The table lists the density of states near the Fermi level and work function of 14 films with (010) faces. All values were calculated with LDA in SIESTA 5.4.2. All calculations start from structures that had been relaxed with PBE.

```
crystal        crystal structure    film  DOS within 0.2 eV of the Fermi level (states/eV per atom)  work function (eV)
TiVSi4(010)               P2_1/m   3.6 Å                                                        0.6                4.42
YVSi2(010)                Pmc2_1  10.7 Å                                                        0.9                3.00
Nb2VSn(010)                 Ama2   3.7 Å                                                        1.2                4.63
Fe2CoNi(010)                  Cm   5.0 Å                                                        1.2                4.20
HfWO4(010)                  Cmmm   7.0 Å                                                        0.7                3.97
TaWMo2(010)                 Cmm2   6.8 Å                                                        1.0                4.59
W5Mo(010)                   Cmmm   6.8 Å                                                        1.0                4.85
PtIrSi2(010)              Pmc2_1  18.2 Å                                                        0.2                4.82
TaNbCN(010)                   Cm   7.5 Å                                                        0.7                4.06
CoNiGe2(010)              Pmc2_1  17.8 Å                                                        0.4                4.46
Ta2NbCN2(010)               Amm2  13.8 Å                                                        0.4                4.49
NiIrSi2(010)              Pmc2_1  17.9 Å                                                        0.3                4.69
VBiN2F2(010)                Cmmm  15.1 Å                                                        0.6                4.98
Hf4CN(010)                  Cmmm  11.4 Å                                                        0.8                3.00
```

Crystals that contain silicon number 4 in this table. Their mean density of states near the Fermi level is 0.5 states/eV per atom, compared with 0.8 states/eV per atom for the others. The table shows no clear relation between the density of states near the Fermi level and the work function.